Calculated density and mean nearest-neighbour distance of crystals that contain iron

The table below lists the density and mean nearest-neighbour distance of 12 crystals that contain iron, as they were calculated with SevenNet-l3i5 in SevenNet 0.13.0. Unlike the other columns, the mean atomic mass was not calculated but taken from the chemical formula.

| crystal | structure | density (g/cm³) | mean nearest-neighbour distance (Å) | mean atomic mass (u) |
|---|---|---|---|---|
| Mn2FeCoB4 | Pm | 6.89 | 1.964 | 33 |
| GeFe2O4 | spinel | 5.31 | 1.904 | 35 |
| FeNi3B3 | Cc | 7.28 | 1.983 | 38 |
| FeCo2NiS6 | R3 | 4.98 | 2.239 | 42 |
| CaFe2PbO6 | P4/mmm | 6.43 | 2.091 | 45 |
| FePdSi4 | R-3m | 5.34 | 2.315 | 46 |
| Fe4C | Pm-3m | 7.29 | 2.041 | 47 |
| MnFe | CsCl type | 8.31 | 2.431 | 55 |
| Fe3Co2 | P4/mmm | 8.11 | 2.471 | 57 |
| Ga6FeMo | C2/m | 7.84 | 2.678 | 71 |
| FePd3 | Pmmm | 10.87 | 2.683 | 94 |
| FeNiIr2 | P4/mmm | 16.32 | 2.550 | 125 |

Of all the crystals listed, FePd3 had the largest mean nearest-neighbour distance and GeFe2O4 the smallest. As a tendency, the mean atomic mass increased along with the mean nearest-neighbour distance across the table. This did not hold for FeCo2NiS6 and Fe4C. The mean nearest-neighbour distance of FeCo2NiS6 was larger (2.239 Å against 2.041 Å), while its mean atomic mass was lower (42 u against 47 u).